## Calculated minimum direct gap, ionisation energy and electron affinity of sheets that contain sulfur

Calculations with r2SCAN in VASP gave the minimum direct gap, ionisation energy and electron affinity of 11 sheets that contain sulfur. The table shows the results. The geometries come from an earlier relaxation with PBE.

```
crystal   minimum direct gap (eV)  ionisation energy (eV)  electron affinity (eV)
HfSnS4                       1.34                     6.9                   6.291
HfSnSeS3                     0.53                     6.8                   6.239
ZrHfTiS6                     1.41                     6.6                   5.499
Sn2Se3S                      1.18                     6.4                   5.282
Hf2SeS3                      1.35                     6.3                   5.061
ZrSeS                        1.67                     6.3                   5.179
Sc2Ge2S5                     1.24                     6.2                   4.995
Y2Te2S                       1.66                     6.0                   5.026
NbReWS6                      1.49                     5.9                   4.526
Ge2Sb2S5                     0.85                     5.6                   4.838
P2Te2S                       0.91                     4.6                   3.814
```

- Of all crystals here, ZrSeS has the largest minimum direct gap, with 1.67 eV. At the other end is HfSnSeS3, with 0.53 eV.
- Knowing the electron affinity of a crystal here says little about its minimum direct gap.
- The electron affinity of HfSnS4 (6.291 eV) is close to that of HfSnSeS3 (6.239 eV). The minimum direct gap is not. It is 1.34 eV for HfSnS4 and 0.53 eV for HfSnSeS3.